### Volume per atom and density of crystals that contain molybdenum

We calculated the volume per atom and density of 12 crystals that contain molybdenum. The method was LAK. The calculations ran in VASP. The mean atomic mass was not calculated. It is taken from the formula.

```
crystal     structure  mean atomic mass (u)  volume per atom (Å³)  density (g/cm³)
W2Mo             Fmmm                154.54                  16.2             15.8
NbWMo2          F-43m                117.16                  16.9             11.5
IrMo7            Pm-3                107.98                  16.2             11.1
AlMo3           Fm-3m                 78.71                  15.9              8.2
TiMo        CsCl type                 71.91                  16.5              7.2
Mo3P2          P4/mbm                 69.96                  14.4              8.0
Mo2N            P-31m                 68.64                  12.6              9.0
Mo2C            P-31m                 67.97                  12.8              8.8
MoSiGe           F222                 65.55                  14.5              7.5
NbAl2Ni4Mo     P4/mmm                 59.70                  13.4              7.4
MoSi2          I4/mmm                 50.71                  13.5              6.2
MoSiC2          P-4m2                 37.01                  12.0              5.1
```

- The largest volume per atom in the table belongs to NbWMo2, at 16.9 Å³. The smallest belongs to MoSiC2, at 12.0 Å³.
- The volume per atom and the mean atomic mass tend to rise together. There may be exceptions.
- Compare MoSi2 with Mo2N. MoSi2 has a volume per atom of 13.5 Å³, Mo2N one of 12.6 Å³. Still, MoSi2 has a lower mean atomic mass, with 50.71 u against 68.64 u.
- Split the table into two groups. The 3 crystals that contain silicon have a mean volume per atom of 13.3 Å³. The rest have a mean of 15.0 Å³.